For 14 crystals of two elements, the table lists densities. These are calculated values, obtained with PBE in VASP 6.6.1. Unlike the other values, the mean atomic mass does not depend on the calculations, only on the formula.

```
crystal            density (g/cm³)  mean atomic mass (u)
Ge2Se (R3m)                    5.8                  74.7
SrLi6 (P-3m1)                  1.1                  18.5
Ta5N (P-3m1)                  15.6                 153.1
Ge2Sn (CdI2 type)              6.4                  88.0
Bi4O (Im-3m)                  10.2                 170.4
OsC3 (P6/mmm)                 11.6                  56.6
Al2O3 (P2_1/m)                 3.6                  20.4
RbBr3 (I4/mmm)                 3.4                  81.3
PbB4 (P1)                      5.3                  50.1
NaZr4 (Pm-3m)                  5.1                  77.6
CaBe2 (I4/mmm)                 2.0                  19.4
RuSi6 (Fm-3m)                  4.3                  38.5
Si6As (P6/mmm)                 2.9                  34.8
ZrRe (R-3m)                   12.5                 138.7
```

- There is a general tendency for the density to be higher where the mean atomic mass is higher.
- RbBr3 has a higher mean atomic mass than PbB4 (81.3 u against 50.1 u), but its density, 3.4 g/cm³, is lower than that of PbB4, 5.3 g/cm³.
- RbBr3 is the less dense of the two even though its atoms are heavier. The reason is that they take up more room, 39.8 Å³ per atom against 15.7 Å³ for PbB4.
- Ta5N has the highest density in the table, at 15.6 g/cm³, and SrLi6 the lowest, at 1.1 g/cm³.